# Band gap and electron affinity for a set of films that contain oxygen

The table lists the band gap and electron affinity of 6 films that contain oxygen, calculated with r2SCAN+D3(BJ)-ATM in the unnamed plane-wave code. Structures: relaxed with PBEsol before the calculations reported here.

| crystal | crystal structure | film | band gap (eV) | electron affinity (eV) |
|---|---|---|---|---|
| Gd2SeO2(0001) | – | 12 Å, Se at the surface | 1.24 | 5.40 |
| AlAsN2O(010) | Cc | 11.6 Å | 2.65 | 3.98 |
| TiVO4(100) | P-42_1m | 9.1 Å | 0.32 | 5.45 |
| Gd2O3(0001) | – | 12 Å, O at the surface | 4.18 | 1.93 |
| SnSiO4(100) | P-42_1m | 8.9 Å | 2.57 | 5.44 |
| BaScIO2(100) | Cmcm | 12.1 Å | 2.11 | 4.17 |

- Crystals with a larger electron affinity mostly have a smaller band gap.
- SnSiO4(100) breaks this tendency: its electron affinity is larger than that of Gd2SeO2(0001) (5.44 eV against 5.40 eV), yet its band gap is larger (2.57 eV against 1.24 eV).
- Of these, Gd2O3(0001) has the largest band gap (4.18 eV) and TiVO4(100) the smallest band gap (0.32 eV).